**Calculated bulk modulus, elastic constant C11 and lattice parameter a of crystals of space group P3m1 that contain sulfur**

Below, 15 crystals of space group P3m1 that contain sulfur are compared by their bulk modulus, elastic constant C11 and lattice parameter a, each calculated with MACE-MPA-0+D3(BJ) as implemented in MACE 0.3.16.

```json
[
  {"crystal": "BeCdSeS", "bulk modulus (GPa)": 66, "C11 (GPa)": 95, "a (Å)": 3.873},
  {"crystal": "Mg3Zn2CdS6", "bulk modulus (GPa)": 65, "C11 (GPa)": 99, "a (Å)": 3.950},
  {"crystal": "MgZnCdS3", "bulk modulus (GPa)": 63, "C11 (GPa)": 94, "a (Å)": 3.973},
  {"crystal": "MgHgS2", "bulk modulus (GPa)": 56, "C11 (GPa)": 78, "a (Å)": 4.103},
  {"crystal": "SiSeS", "bulk modulus (GPa)": 48, "C11 (GPa)": 159, "a (Å)": 3.346},
  {"crystal": "ZrTiSe2S2", "bulk modulus (GPa)": 44, "C11 (GPa)": 130, "a (Å)": 3.573},
  {"crystal": "GeSeS", "bulk modulus (GPa)": 44, "C11 (GPa)": 127, "a (Å)": 3.475},
  {"crystal": "Zr2TiSe3S3", "bulk modulus (GPa)": 41, "C11 (GPa)": 130, "a (Å)": 3.611},
  {"crystal": "Ga8Se5S3", "bulk modulus (GPa)": 38, "C11 (GPa)": 101, "a (Å)": 3.695},
  {"crystal": "Ga3InSe2S2", "bulk modulus (GPa)": 36, "C11 (GPa)": 85, "a (Å)": 3.752},
  {"crystal": "SnSeS", "bulk modulus (GPa)": 32, "C11 (GPa)": 110, "a (Å)": 3.722},
  {"crystal": "GaIn3Se2S2", "bulk modulus (GPa)": 31, "C11 (GPa)": 76, "a (Å)": 3.900},
  {"crystal": "Al4In4Te2Se3S3", "bulk modulus (GPa)": 30, "C11 (GPa)": 64, "a (Å)": 3.892},
  {"crystal": "Al6In2Te2Se3S3", "bulk modulus (GPa)": 29, "C11 (GPa)": 68, "a (Å)": 3.839},
  {"crystal": "Al8Te2Se3S3", "bulk modulus (GPa)": 26, "C11 (GPa)": 62, "a (Å)": 3.753}
]
```

The lattice parameter a and the elastic constant C11 tend to run counter to each other, with a larger lattice parameter a generally accompanied by a lower elastic constant C11. Still, there are departures from the trend, such as MgZnCdS3 and Al8Te2Se3S3. Here MgZnCdS3 has the larger lattice parameter a, at 3.973 Å against 3.753 Å, while its elastic constant C11 is higher, at 94 GPa against 62 GPa. Of all entries, MgHgS2 shows the largest lattice parameter a, 4.103 Å, and SiSeS the smallest, 3.346 Å. On average, the lattice parameter a comes to 3.703 Å for the 12 crystals that contain selenium and to 4.009 Å for the others. The series SiSeS 3.346 Å, GeSeS 3.475 Å, SnSeS 3.722 Å shows the lattice parameter a growing steadily as one element moves down its group.